## Calculated maximum shift of a host atom and defect formation energy for point defects in crystals that contain silicon

We calculated the maximum shift of a host atom and defect formation energy of 14 point defects in crystals that contain silicon with MACE-MPA-0 in MACE, and the table collects the results.

| crystal | crystal structure | defect | max. shift of a host atom (Å) | defect formation energy (eV) |
|---|---|---|---|---|
| ScNi2Si2 | I4/mmm | Sc vacancy, cell of 24 atoms | 0.04 | 3.768 |
| Si5Ge3 | Pmm2 | Si-on-Ge antisite (site 2 of 3), cell of 32 atoms | 0.05 | −0.028 |
| NiPtSi | I-4m2 | Si-on-Ni antisite, cell of 24 atoms | 0.07 | 1.649 |
| Si5GeC6 | P3m1 | Cu interstitial, cell of 49 atoms | 0.10 | 4.828 |
| Si14GeC | P-4m2 | Li interstitial, cell of 33 atoms | 0.10 | −0.138 |
| HfSiC2 | R3m | Si interstitial, cell of 29 atoms | 0.26 | −2.093 |
| SiGeSn2O8 | Cmmm | H interstitial, cell of 25 atoms | 0.26 | 0.147 |
| Ti2SiGe | P2/m | Ge vacancy, cell of 23 atoms | 0.33 | 1.672 |
| Si3Ge | P2_1/m | Ge vacancy (next to 3 Ge and 1 Si), cell of 31 atoms | 0.37 | 2.177 |
| Si2Ge3Sn | I-4m2 | Si vacancy, cell of 29 atoms | 0.47 | 1.555 |
| Si3SnC4 | P-43m | C vacancy, cell of 31 atoms | 0.49 | 1.566 |
| Li2SiO3 | Cmc2_1 | O vacancy (4-fold site), cell of 35 atoms | 0.51 | 5.916 |
| Si4Ge3C | Amm2 | Ge interstitial, cell of 33 atoms | 1.28 | 1.094 |
| Na2MgSiO4 | Pc | Mg interstitial, cell of 33 atoms | 1.54 | 2.093 |

No clear link between defect formation energy and maximum shift of a host atom can be seen in these values. Of all entries, the Mg interstitial in Na2MgSiO4 has the largest maximum shift of a host atom (1.54 Å) and the Sc vacancy in ScNi2Si2 has the smallest (0.04 Å). Averaged over the 3 crystals that contain oxygen, the maximum shift of a host atom is 0.77 Å. For the remaining crystals the mean is 0.32 Å. Only neutral defects appear, and their energies are taken relative to the pure elements.